This table reports calculated minimum direct gap and mean nearest-neighbour distance for 12 crystals that contain nitrogen. The calculations used WC in SIESTA. Mean atomic masses were determined from the formulas and are not computed results.

| crystal | structure | minimum direct gap (eV) | mean atomic mass (u) | mean nearest-neighbour distance (Å) |
|---|---|---|---|---|
| CuCSN | R3m | 2.792 | 30.4 | 1.49 |
| BN | wurtzite | 8.293 | 12.4 | 1.57 |
| Si5GeN8 | F-43m | 3.418 | 23.2 | 1.85 |
| GaAlN2 | P-4m2 | 2.855 | 31.2 | 1.91 |
| GaN | wurtzite | 1.872 | 41.9 | 1.96 |
| Hf2N2O | I4/mmm | 2.144 | 80.2 | 2.02 |
| YGaN2 | P-4m2 | 1.725 | 46.7 | 2.08 |
| Zr3Sn3N8 | R-3m | 1.665 | 53.0 | 2.12 |
| Zr3N4 | Fd-3m | 0.661 | 47.1 | 2.13 |
| GaN | NiAs type | 1.368 | 41.9 | 2.15 |
| GaIn2N3 | Immm | 0.199 | 56.9 | 2.22 |
| YN | P4/nmm | 1.334 | 51.5 | 2.29 |

- Among the entries, the largest minimum direct gap belongs to BN, at 8.293 eV, and the smallest to GaIn2N3, at 0.199 eV.
- Across the table, mean nearest-neighbour distance and minimum direct gap tend to run in opposite directions: crystals with a larger mean nearest-neighbour distance mostly have a smaller minimum direct gap.
- Si5GeN8 and CuCSN depart from this tendency. Si5GeN8 has the larger mean nearest-neighbour distance (1.85 Å against 1.49 Å), yet its minimum direct gap (3.418 eV) is larger than that of CuCSN (2.792 eV).